### Substitution energy, change in volume per atom and distance to the site's neighbours of oxygen-doped crystals

For each of 16 oxygen-doped crystals, the substitution energy, change in volume per atom and distance to the site's neighbours were calculated with MACE-MPA-0, using MACE, and are entered in the table.

\begin{tabular}{lrrrrr}
\hline
crystal & crystal structure & defect & substitution energy (eV) & change in volume (\%) & mean distance to neighbours (Å) \\
\hline
Si5C & P2/m & O-doped, cell of 24 atoms & -1.5 & 5.42 & 1.531 \\
GaAl3N4 & P-43m & O-doped, cell of 32 atoms & -2.2 & 1.09 & 2.018 \\
Si2GeN4 & Cc & O-doped, cell of 28 atoms & -1.9 & 0.79 & 1.882 \\
GaN & wurtzite & O-doped, cell of 36 atoms & -1.9 & 0.67 & 2.055 \\
ScAl2InN4 & Pm & O-doped, cell of 32 atoms & -2.2 & 0.66 & 2.114 \\
Mg4HfN4 & P-43m & O-doped, cell of 36 atoms & -2.7 & 0.58 & 2.167 \\
Ti6CN5 & C2/m & O-doped, cell of 24 atoms & -1.7 & 0.57 & 2.198 \\
Al4PN3 & Pm & O-doped, +1.5\% biaxial strain in the (001) plane, cell of 32 atoms & -1.9 & 0.54 & 2.053 \\
ZrHfN2 & Pm & O-doped, cell of 24 atoms & -1.2 & 0.44 & 2.364 \\
ZrHf3Nb4N8 & P-6m2 & O-doped, cell of 32 atoms & -1.2 & 0.29 & 2.296 \\
Ta2N & CdI2 type & O-doped, cell of 27 atoms & -0.8 & 0.26 & 2.235 \\
NbN & WC type & O-doped, +1.5\% biaxial strain in the (0001) plane, cell of 36 atoms & -0.7 & 0.19 & 2.280 \\
Zr3HfN4 & Pm-3m & O-doped, cell of 64 atoms & -1.6 & 0.15 & 2.377 \\
Zr8CN7 & C2/m & O-doped, cell of 32 atoms & -1.7 & 0.12 & 2.376 \\
ScAlN2 & R-3m & O-doped, cell of 28 atoms & -2.8 & -0.37 & 2.213 \\
ZrHfC2 & R-3m & O-doped, cell of 28 atoms & -4.1 & -0.54 & 2.403 \\
\hline
\end{tabular}

Where the distance to the site's neighbours is larger, the change in volume per atom tends to be smaller. Compare O-doped ZrHfN2 with O-doped ScAlN2: O-doped ZrHfN2 has the larger distance to the site's neighbours (2.364 Å against 2.213 Å) but the larger change in volume per atom (0.44 % against −0.37 %). O-doped ScAl2InN4 and O-doped Al4PN3 likewise break the pattern. Although the distance to the site's neighbours of O-doped ScAl2InN4 is larger (2.114 Å against 2.053 Å), its change in volume per atom is larger (0.66 % against 0.54 %).

All defects here are neutral, and their energies are for exchange of atoms with the pure elements.